**How crystals that contain magnesium compare in band gaps**

VASP 6.6.1 calculations at the mBJ level supplied the band gaps of the 12 crystals that contain magnesium collected here. All geometries had first been relaxed with PBEsol, a different method from the one used here. The mean atomic mass is not a calculated result. It follows directly from the chemical formula.

\begin{tabular}{lrr}
\hline
crystal & mean atomic mass (u) & band gap (eV) \\
\hline
MgZnSiO4 (Imma) & 26.0 & 5.1 \\
MgTiO3 (R3c) & 24.0 & 4.3 \\
Mg4Zn3O7 (R3m) & 29.0 & 4.2 \\
MgTeO4 (Cmcm) & 36.0 & 3.9 \\
Mg3ZnO4 (Pmm2) & 25.3 & 3.8 \\
MgZn2O3 (P6\_3mc) & 33.8 & 3.2 \\
Mg2GeSnO4 (Cm) & 38.0 & 2.1 \\
MgCdSn2P4 (I-4) & 62.3 & 1.7 \\
Mg4TeSe2S (P2/m) & 51.9 & 1.7 \\
MgPbSeS (R3m) & 85.6 & 1.4 \\
Mg2TeSe (R-3m) & 63.8 & 1.2 \\
Na2MgSn (P6\_3/mmc) & 47.2 & 0.4 \\
\hline
\end{tabular}

In most rows, mean atomic mass and band gap pull in opposite directions: a higher mean atomic mass usually comes with a smaller band gap. The rule does not hold for every pair. Mg4Zn3O7 has a higher mean atomic mass than Mg3ZnO4 (29.0 u against 25.3 u), yet a larger band gap (4.2 eV against 3.8 eV). At the top stands MgZnSiO4, whose band gap of 5.1 eV is the largest in the table. At the other end lies Na2MgSn, at 0.4 eV.